### Table of shear modulus, transverse speed of sound, elastic constant C44 and Poisson's ratio for crystals of space group R-3c

Listed are 9 crystals of space group R-3c with their shear modulus, transverse speed of sound, elastic constant C44 and Poisson's ratio, all calculated with MACE-MPA-0 as implemented in MACE 0.3.16.

| crystal | shear modulus (GPa) | transverse speed of sound (km/s) | C44 (GPa) | Poisson's ratio |
|---|---|---|---|---|
| Al2O3 | 144 | 6.1 | 131.8 | 0.2431 |
| LaAlO3 | 104 | 4.0 | 103.4 | 0.2673 |
| AlBO3 | 128 | 6.1 | 94.8 | 0.2519 |
| Ga2O3 | 84 | 3.7 | 70.5 | 0.3122 |
| ScGaO3 | 65 | 3.8 | 62.9 | 0.2919 |
| VBO3 | 74 | 4.4 | 62.6 | 0.3308 |
| MgOsO3 | 49 | 2.4 | 62.3 | 0.3741 |
| In2O3 | 62 | 3.0 | 60.4 | 0.3202 |
| ZrHgS3 | 25 | 2.1 | 23.6 | 0.3476 |

- In Al2O3 6.1 km/s, Ga2O3 3.7 km/s, In2O3 3.0 km/s, one element moves down its group and the transverse speed of sound falls throughout.
- Where the shear modulus is higher, the transverse speed of sound is mostly higher too.
- The tendency does not hold for LaAlO3 and VBO3. With a higher shear modulus (104 GPa against 74 GPa), LaAlO3 still has a lower transverse speed of sound (4.0 km/s against 4.4 km/s).
- For the 3 crystals that contain aluminium, the mean transverse speed of sound comes to 5.4 km/s, while the other crystals give 3.2 km/s.